This table brings together 8 crystals that contain oxygen and their shear modulus and elastic constant C11. The numbers come from SevenNet-l3i5 calculations run in SevenNet. We did not calculate the mean atomic mass. It is simply worked out from the chemical formula.

```
crystal     structure  shear modulus (GPa)  C11 (GPa)  mean atomic mass (u)
Li2TaNbO6        P4/m                 92.2        223                  38.4
ZnGa2O4        spinel                 71.1        227                  38.4
RbBiO2           R-3m                 31.1        124                  81.6
La2ScAlO6      P4/mmm                 95.6        305                  44.6
Ba3HfSn2O9      P-3m1                 92.2        269                  64.8
AlInCu3O6         R3m                 18.4        185                  38.9
Sr2HfPbO6       Fm-3m                 66.5        239                  65.7
Ba2TaSnO6      P4/mmm                 77.7        252                  67.0
```

- The shear modulus ranges from 18.4 GPa for AlInCu3O6 up to 95.6 GPa for La2ScAlO6.
- On the whole, crystals with a higher shear modulus also have a higher elastic constant C11, though not every pair follows this.
- Not every crystal fits, though. Li2TaNbO6 has a higher shear modulus than Sr2HfPbO6 (92.2 GPa against 66.5 GPa), yet a lower elastic constant C11 (223 GPa against 239 GPa).